## Band gaps of crystals that contain lead

The table below gives the band gaps of 7 crystals that contain lead, calculated with PBE in Quantum ESPRESSO. All geometries had been relaxed with PBEsol prior to the calculations reported here. The mean atomic mass in the table follows from the chemical formula alone.

| crystal | mean atomic mass (u) | band gap (eV) |
|---|---|---|
| Ti2Pt2SnPb (P-4m2) | 135.3 | 0.8 |
| Si3Sn2Pb3 (R3m) | 117.9 | 0.0 |
| ZrHfPb2O6 (Pmm2) | 78.0 | 2.2 |
| ZrHfPb2O6 (I4mm) | 78.0 | 2.3 |
| BaSrPb2O6 (P4/mmm) | 73.5 | 0.0 |
| CaFePbBiO6 (F-43m) | 60.8 | 0.0 |
| Sc2ZrPbO6 (R32) | 48.4 | 2.4 |

There is no clear connection between the mean atomic mass and the band gap of these crystals. The mean band gap is 2.3 eV among the 3 crystals that contain zirconium and 0.2 eV among those that do not.

The band gaps here come from PBE, which usually underestimates them compared with measurement.